# Results for crystals of space group P4/mmm that contain oxygen: elastic constant C11 and phonon-limited resistivity at 300 K

The following table holds the elastic constant C11 and phonon-limited resistivity at 300 K of 10 crystals of space group P4/mmm that contain oxygen. Each value was obtained from a PBEsol calculation in the unnamed code.

| crystal | C11 (GPa) | resistivity from phonons at 300 K (μΩ cm) |
|---|---|---|
| HfTiCO | 468.72 | 19.23 |
| ZrHfCO | 393.23 | 20.52 |
| BaNaTa2O6 | 341.30 | 12.53 |
| CaCuO2 | 330.30 | 6.34 |
| KSrNb2O6 | 327.03 | 12.27 |
| BaNaNb2O6 | 325.78 | 13.76 |
| KSrTi2O6 | 303.42 | 54.90 |
| SrAgO2 | 282.22 | 12.23 |
| Zr2Hf2O | 213.86 | 18.35 |
| Y2Sc2O | 107.41 | 44.47 |

The phonon-limited resistivity at 300 K ranges from 6.34 μΩ cm for CaCuO2 to 54.90 μΩ cm for KSrTi2O6. The elastic constant C11 and the phonon-limited resistivity at 300 K show no clear relation in this table.